Here we look at 7 crystals of space group Cm. The table shows their volume per atom, band gap and effective electron mass. We calculated these values with r2SCAN, using VASP 6.6.1.

| crystal | volume per atom (Å³) | band gap (eV) | electron mass (mₑ) |
|---|---|---|---|
| Al4As2PN | 18.54 | 0.4 | 0.232 |
| ScB3N4 | 8.60 | 1.1 | 1.119 |
| Ga3InAsP3 | 22.15 | 1.4 | 0.101 |
| Al3Ga2InAs5P | 23.27 | 1.5 | 0.106 |
| ZnCd5SeS5 | 24.94 | 1.5 | 0.150 |
| Zn6Al3GaO12 | 10.66 | 2.1 | 0.291 |
| HfAl4Si2GeO14 | 10.78 | 4.7 | 0.519 |

Let us start with the band gap. HfAl4Si2GeO14 has the largest band gap in the table, at 4.7 eV. Al4As2PN has the smallest, at 0.4 eV. We looked for a connection between the effective electron mass and the band gap. In this table, none is clearly visible. Let us compare averages. The 3 crystals that contain phosphorus have a mean band gap of 1.1 eV. The rest have a mean band gap of 2.4 eV.